## Data set of band gaps for crystals of space group C2 that contain carbon

Here you will find calculated values of the band gaps for 10 crystals of space group C2 that contain carbon. The calculations were done with PBEsol in VASP. The mean atomic mass needs no calculation. It is given by the formula of each crystal.

| crystal | mean atomic mass (u) | band gap (eV) |
|---|---|---|
| Nb6SiC2O3 | 54.8 | 0.00 |
| SiC3O8 | 16.0 | 6.58 |
| SnC3O8 | 23.6 | 2.88 |
| GeC3O8 | 19.7 | 4.20 |
| Si5Ge2C3 | 32.2 | 0.45 |
| BaSrC4S4N4 | 32.7 | 3.69 |
| Ge4SnPb5C2 | 122.4 | 0.00 |
| Si6GeSn4C | 60.7 | 0.00 |
| NbMoCN | 53.7 | 0.00 |
| Nb2WCN2 | 68.3 | 0.00 |

The series SiC3O8 6.58 eV, GeC3O8 4.20 eV, SnC3O8 2.88 eV replaces one element by the next heavier member of its group each time. The band gap decreases at each step. There is a tendency, with some exceptions, for the mean atomic mass to be lower in crystals where the band gap is larger. Not every pair follows the trend. BaSrC4S4N4, whose band gap is larger than that of SnC3O8 (3.69 eV versus 2.88 eV), has a mean atomic mass of 32.7 u, which is higher than the 23.6 u found for SnC3O8. The mean band gap is 3.42 eV for the 4 crystals that contain oxygen and 0.69 eV for all the others.